# Band gap, density and volume per atom of crystals that contain oxygen

Below are band gap, density and volume per atom of 9 crystals that contain oxygen. None of the values is measured. They were computed in VASP with PBEsol.

```
crystal,band gap (eV),density (g/cm³),volume per atom (Å³)
LiAgO2 (R-3m),0.00,5.927,10.28
CsLaSi2O6 (P4/mmm),1.50,6.563,10.73
Ti2MoSnO8 (Immm),0.00,5.484,11.06
Ti3Bi4O12 (I4/mmm),1.66,8.256,12.40
Ca2In2O5 (Ima2),1.00,5.102,14.10
BaSrZr2O6 (P4/mmm),3.19,5.798,14.42
Cu4SeO (P-43m),1.10,5.678,17.02
CaCuSeO (Pmmm),0.00,4.542,18.15
GeSn3O8 (P3),2.17,3.492,22.06
```

Ti3Bi4O12 has the highest density in the table: 8.256 g/cm³. GeSn3O8 has the lowest: 3.492 g/cm³. Sorting by density roughly reverses the order by volume per atom. The crystals with a higher density mostly show a smaller volume per atom. Not every pair fits. For Ti3Bi4O12, the density is 8.256 g/cm³, higher than the 5.927 g/cm³ of LiAgO2. Its volume per atom of 12.40 Å³ is larger than the 10.28 Å³ of LiAgO2. Ti3Bi4O12 exceeds LiAgO2 in density. It does so with the larger volume per atom. The explanation is mean atomic mass: 62 u for Ti3Bi4O12, 37 u for LiAgO2. Density is that mass divided by volume per atom. Another departure involves BaSrZr2O6 and Ti2MoSnO8. With 5.798 g/cm³, BaSrZr2O6 exceeds the 5.484 g/cm³ of Ti2MoSnO8 in density. The volume per atom of BaSrZr2O6 still does not follow. At 14.42 Å³, it is larger than the 11.06 Å³ of Ti2MoSnO8. BaSrZr2O6 is the denser crystal. Its volume per atom is larger than that of Ti2MoSnO8. The cause is atomic mass. BaSrZr2O6 averages 50 u per atom, Ti2MoSnO8 only 37 u. Density follows from mean atomic mass over volume per atom.